**Crystals of two elements, with calculated minimum direct gaps**

Listed below are 11 crystals of two elements together with their minimum direct gaps. The values come from HSE06 calculations performed in VASP 6.6.1. The crystal structures used here had previously been relaxed with PBE. The mean atomic mass is not a calculated result but follows directly from the chemical formula.

```
crystal	structure	minimum direct gap (eV)	mean atomic mass (u)
SiO2	P6_222	7.4	20.0
SiO2	Pna2_1	7.4	20.0
GeO2	P6_3/mmc	4.5	34.9
CaS	zinc blende	4.7	36.1
Nb2O5	C2/c	4.1	38.0
Y2O3	P-3m1	5.9	45.2
CuCl	wurtzite	2.4	49.5
Si3Ge7	R3m	1.1	59.3
CdO	zinc blende	1.0	64.2
Si3Ge13	P3m1	0.7	64.3
ZnSe2	Pa-3	1.9	74.4
```

For the 6 entries that contain oxygen, the minimum direct gap averages 5.0 eV. The corresponding mean for the other entries is 2.2 eV. Taken as a whole, the entries with a higher mean atomic mass show a smaller minimum direct gap in most cases. A case that does not fit is the comparison of Y2O3 (mean atomic mass 45.2 u, minimum direct gap 5.9 eV) with GeO2 (mean atomic mass 34.9 u, minimum direct gap 4.5 eV), where the higher mean atomic mass is accompanied by a larger minimum direct gap.